For 13 crystals that contain tin, the minimum optical phonon frequency and mean nearest-neighbour distance given here were computed at the SevenNet-0 level using SevenNet. Of the quantities listed, the mean atomic mass is the one determined by the formula and not by the calculations.

| crystal | structure | min. optical phonon at Γ (cm⁻¹) | mean nearest-neighbour distance (Å) | mean atomic mass (u) |
|---|---|---|---|---|
| Ti2SnO6 | C222 | −47.01 | 1.835 | 34.5 |
| SnSiO4 | Pmma | −165.76 | 1.717 | 35.1 |
| Ge2SnO6 | C222 | −116.41 | 1.769 | 40.0 |
| SiGeSnS6 | P2 | −68.65 | 2.201 | 45.8 |
| NbFeSn2O6 | P4/mmm | −200.70 | 2.129 | 48.2 |
| ZnSnO2 | I4_1/amd | −274.76 | 2.083 | 54.0 |
| Ru2SnPbO6 | P4/mmm | −188.58 | 2.143 | 62.4 |
| TlAuSnF6 | P3m1 | −109.04 | 2.156 | 70.4 |
| PdSnS2 | Imma | 36.76 | 2.451 | 72.3 |
| NiPd2Sn | Pmmn | 65.82 | 2.769 | 97.6 |
| CoRuSn2 | P2_1 | 40.82 | 2.608 | 99.4 |
| Cu3AuSn4 | P2/m | 27.93 | 2.661 | 107.8 |
| MnWSn | P6_3/mmc | −105.40 | 2.696 | 119.2 |

Crystals with a larger mean nearest-neighbour distance tend to have a higher minimum optical phonon frequency as well, although the trend is not without exceptions. The trend does not hold for NbFeSn2O6 and Ge2SnO6. Although the mean nearest-neighbour distance of NbFeSn2O6 is larger (2.129 Å compared with 1.769 Å), its minimum optical phonon frequency of −200.70 cm⁻¹ is lower than the −116.41 cm⁻¹ of Ge2SnO6.

Of the crystals in the table, 6 contain oxygen. Their mean minimum optical phonon frequency is −165.54 cm⁻¹, while that of the rest is −15.97 cm⁻¹. Among the crystals listed, NiPd2Sn has the highest minimum optical phonon frequency, at 65.82 cm⁻¹, while ZnSnO2 has the lowest, at −274.76 cm⁻¹. By convention, imaginary phonon frequencies are reported in the table as negative numbers. A structure with such a frequency is not stable in its present form.